Below are calculated density, mean nearest-neighbour distance and maximum zone-centre phonon frequency without LO shift for 14 elemental crystals. The method throughout is LDA, and the code is SIESTA.

```
crystal,structure,density (g/cm³),mean nearest-neighbour distance (Å),"max. phonon at Γ, no LO shift (cm⁻¹)"
V,hcp,6.51,2.549,344.59
Hf,hcp,14.31,3.055,116.73
Si,Ia-3,2.60,2.332,465.97
Os,hcp,23.01,2.659,228.56
Ga,Cmce,6.20,2.459,244.02
Ir,Fd-3m,21.44,2.653,336.60
Cu,hcp,9.74,2.482,289.11
Sn,I4_1/amd,7.39,3.018,135.34
Nb,hcp,8.71,2.814,248.47
Pd,hcp,12.41,2.702,237.03
Ge,Ia-3,5.77,2.446,257.40
In,Cmcm,7.58,3.227,123.65
Ru,hcp,12.76,2.621,277.23
Co,Fd-3m,9.21,2.371,495.83
```

Where the mean nearest-neighbour distance is larger, the maximum zone-centre phonon frequency without LO shift is usually lower. For Ir and Ga the rule breaks down. The mean nearest-neighbour distance is 2.653 Å for Ir and 2.459 Å for Ga, while the maximum zone-centre phonon frequency without LO shift is 336.60 cm⁻¹ for Ir and 244.02 cm⁻¹ for Ga, so the maximum zone-centre phonon frequency without LO shift of Ir is higher. V and Ge likewise do not follow the tendency. Although V has the larger mean nearest-neighbour distance of the two (2.549 Å versus 2.446 Å), V has a higher maximum zone-centre phonon frequency without LO shift, with 344.59 cm⁻¹ versus 257.40 cm⁻¹ for Ge. The highest maximum zone-centre phonon frequency without LO shift belongs to Co, with 495.83 cm⁻¹, and the lowest maximum zone-centre phonon frequency without LO shift to Hf, with 116.73 cm⁻¹.